**Maximum gap near the Fermi level, maximum atomic spin moment and defect formation energy of point defects in crystals that contain titanium**

Calculations with PBEsol, run in GPAW, supply the maximum gap near the Fermi level, maximum atomic spin moment and defect formation energy of the 6 point defects in crystals that contain titanium in the table.

```
crystal,crystal structure,defect,max. gap near the Fermi level (eV),max. spin moment of an atom (μB),defect formation energy (eV)
BaSrTiO4,I4mm,"Ba vacancy, cell of 34 atoms",1.98,0.10,8.181
TiRuTe,half-Heusler,"Ti vacancy, cell of 23 atoms",0.22,0.26,3.452
Li5TiP3,C2/c,"Ti vacancy, cell of 35 atoms",0.90,0.26,5.944
ZrTiO4,Pnc2,"Ti vacancy, cell of 23 atoms",2.33,0.39,15.765
ZrTi3O8,Cm,"Ti vacancy (site 2 of 3), cell of 35 atoms",1.44,0.41,15.808
Sr2TiMnO6,Fm-3m,"Ti-on-Sr antisite, cell of 40 atoms",0.78,2.64,2.196
```

The defect formation energy ranges from 2.196 eV for the Ti-on-Sr antisite in Sr2TiMnO6 to 15.808 eV for the Ti vacancy in ZrTi3O8. The table shows a tendency for the maximum gap near the Fermi level to increase along with the defect formation energy. One exception involves the Ti vacancy in TiRuTe and the Ti-on-Sr antisite in Sr2TiMnO6. Although the Ti vacancy in TiRuTe has the higher defect formation energy, with 3.452 eV against 2.196 eV, its maximum gap near the Fermi level of 0.22 eV is smaller than that of the Ti-on-Sr antisite in Sr2TiMnO6, 0.78 eV. For the Ti vacancy in ZrTiO4 the defect formation energy is 15.765 eV and for the Ti vacancy in ZrTi3O8 it is 15.808 eV, almost the same, but the maximum gap near the Fermi level reaches 2.33 eV and 1.44 eV respectively. These energies describe neutral defects, for atoms exchanged with the pure elements.